## Crystals that contain manganese: calculated maximum atomic spin moments

Calculated values of maximum atomic spin moments are reported here for 12 crystals that contain manganese. They were obtained with VASP at the LAK level. Prior to these calculations, the geometries were optimised with PBEsol. The mean atomic mass listed in the table is not a calculated quantity but follows directly from the chemical formula.

```
crystal             mean atomic mass (u)  max. spin moment of an atom (μB)
MnAs (Pnma)                         64.9                             2.690
MnW2Si (Heusler)                   112.7                             2.717
MnCo3 (Pmmm)                        57.9                             3.307
MnFe3NiPt (Pm)                      79.4                             3.374
MnFe3Ni4 (P2/m)                     57.2                             3.489
Mn3Co2Ni7 (Pmmm)                    57.8                             3.551
MnFeNiPt (R3m)                      91.1                             3.650
MnAl2Ni3 (I4/mmm)                   47.5                             3.777
BaMn2As2 (I4/mmm)                   79.4                             3.822
La2HfMnO6 (P4/mmm)                  60.7                             4.058
MnS (Cmc2_1)                        43.5                             4.217
MnTe (wurtzite)                     91.3                             4.449
```

The mean atomic mass and the maximum atomic spin moment do not appear to be correlated in any obvious way for these crystals. With a mean atomic mass of 91.1 u for MnFeNiPt and 91.3 u for MnTe, the two crystals are almost equal in this respect, but the maximum atomic spin moment is 3.650 μB for MnFeNiPt and 4.449 μB for MnTe. The values of maximum atomic spin moment span the interval between 2.690 μB, for MnAs, and 4.449 μB, for MnTe.